## Density of states near the Fermi level and substitution energy of tantalum-doped crystals

The table lists density of states near the Fermi level and substitution energy for 17 tantalum-doped crystals, calculated with PBE in GPAW.

```
crystal     crystal structure                                                               defect  DOS within 0.4 eV of the Fermi level (states/eV per atom)  substitution energy (eV)
HfSi2                    Fddd                                           Ta-doped, cell of 36 atoms                                                      0.302                      0.13
Al4W                     I4/m                                           Ta-doped, cell of 25 atoms                                                      0.467                     −0.32
ZrHf2C3                 P-3m1                                           Ta-doped, cell of 24 atoms                                                      0.166                      0.20
HfNb3Al2C2               P3m1                                           Ta-doped, cell of 32 atoms                                                      0.351                      0.05
ScCd3                P6_3/mmc                                           Ta-doped, cell of 24 atoms                                                      0.581                      2.34
HfTiSi4                  F222                                           Ta-doped, cell of 36 atoms                                                      0.329                     −0.08
HfNbGa4                  Pmmm                                           Ta-doped, cell of 36 atoms                                                      0.463                      0.43
Nb2W                    P-3m1   Ta-doped, +1% biaxial strain in the (0001) plane, cell of 27 atoms                                                      0.965                      0.09
NbSiC2                 P6_3mc                                           Ta-doped, cell of 32 atoms                                                      0.398                     −0.08
NbSi2                  P6_422                                           Ta-doped, cell of 27 atoms                                                      0.326                      0.25
TiNbSi2                  Immm                                           Ta-doped, cell of 32 atoms                                                      0.515                      0.23
WGe2                     Immm  Ta-doped, +0.8% biaxial strain in the (100) plane, cell of 27 atoms                                                      0.312                     −0.78
NbWSi4                   C2/m                                           Ta-doped, cell of 36 atoms                                                      0.265                      0.21
Ti4Si7Ge                   C2                                           Ta-doped, cell of 24 atoms                                                      0.322                      0.19
ZrCuSiAs               P4/nmm                                           Ta-doped, cell of 32 atoms                                                      0.239                      1.57
Ti3Al2W3C4              P-3m1                                           Ta-doped, cell of 48 atoms                                                      0.364                      0.91
Zr2BC                    R-3m                                           Ta-doped, cell of 28 atoms                                                      0.370                     −0.22
```

Of the crystals listed, Ta-doped Nb2W has the highest density of states near the Fermi level (0.965 states/eV per atom) and Ta-doped ZrHf2C3 the lowest density of states near the Fermi level (0.166 states/eV per atom). Across these crystals, the density of states near the Fermi level gives no clear indication of the substitution energy.

All defects are neutral. Their energies refer to exchange of atoms with the pure elements.